### Results for point defects in crystals that contain indium: change in volume per atom and density of states near the Fermi level

The calculations used PBEsol as implemented in Quantum ESPRESSO 7.5. They were carried out for 15 point defects in crystals that contain indium. The table gives the resulting change in volume per atom and density of states near the Fermi level.

| crystal | crystal structure | defect | change in volume (%) | DOS within 0.4 eV of the Fermi level (states/eV per atom) |
|---|---|---|---|---|
| GaIn2BiP2 | P3m1 | Si-doped, cell of 24 atoms | -3.43 | 0.11 |
| LiInO | P4/mmm | 12.5% Mg, −1.5% biaxial strain in the (001) plane | 2.34 | 0.13 |
| GaInAsN | P3m1 | Sn-doped, cell of 32 atoms | 0.59 | 0.14 |
| Al2InPN2 | P3m1 | Ge-doped, cell of 24 atoms | 4.87 | 0.17 |
| AlIn2SbP2 | P3m1 | Te-doped, cell of 24 atoms | 3.26 | 0.18 |
| Ga2In2Sb3P | R3m | 25% Pb | 5.22 | 0.18 |
| In7Pt3 | Im-3m | 7.14% Hg | 0.06 | 0.30 |
| YIn3N4 | Pm-3m | 12.5% C | 1.10 | 0.35 |
| SrAl2InAs | P3m1 | Sb-doped, cell of 30 atoms | 1.53 | 0.37 |
| InHgPt | P3m1 | Ge-doped, cell of 36 atoms | -0.81 | 0.37 |
| ZrTiInC | P-6m2 | 12.5% V | -0.75 | 0.37 |
| In3Cd5 | P3m1 | 20% Mg | 0.42 | 0.40 |
| CaIn2 | Cmcm | 25% Pb, +1% biaxial strain in the (10-10) plane | 4.82 | 0.41 |
| Nb2InC | P6_3/mmc | Sn-doped, cell of 32 atoms | -0.12 | 0.45 |
| Ti2InN | P6_3/mmc | Pb-doped, cell of 32 atoms | 0.46 | 0.54 |

The densities of states near the Fermi level and the changes in volume per atom of these crystals appear unrelated. The 3 crystals that contain aluminium have a mean change in volume per atom of 3.22 %. The others have a mean of 0.82 %. Ga2In2Sb3P with 25% Pb has the largest change in volume per atom of the table, 5.22 %. Si-doped GaIn2BiP2 has the smallest, -3.43 %.